Minimum direct gaps of crystals that contain sodium

We calculated minimum direct gaps for 7 crystals that contain sodium with PBEsol0, using VASP, and put the results in the table below. The atomic positions and cells were relaxed with PBEsol first. Just to be clear, the mean atomic mass comes from the formula, not from the calculations.

\begin{tabular}{lrrr}
\hline
crystal & structure & mean atomic mass (u) & minimum direct gap (eV) \\
\hline
NaLa3Au2O6 & C2/m & 77.47 & 4.77 \\
Na5BrCl4 & R-3m & 33.67 & 6.14 \\
Na2HgSnSe3S & Cm & 79.28 & 2.20 \\
Na2Pd3Se4 & Fddd & 75.68 & 2.03 \\
Na4H3F & P4/mmm & 14.25 & 6.53 \\
KNaSe & P4/nmm & 47.02 & 3.75 \\
NaMgHBr2 & Pmmm & 41.62 & 5.71 \\
\hline
\end{tabular}

Mean atomic mass and minimum direct gap mostly pull in opposite directions in this table. One exception is NaLa3Au2O6 against Na2Pd3Se4: NaLa3Au2O6 has the higher mean atomic mass (77.47 u versus 75.68 u), but its minimum direct gap is larger, 4.77 eV versus 2.03 eV. The range of minimum direct gap runs from 2.03 eV for Na2Pd3Se4 up to 6.53 eV for Na4H3F.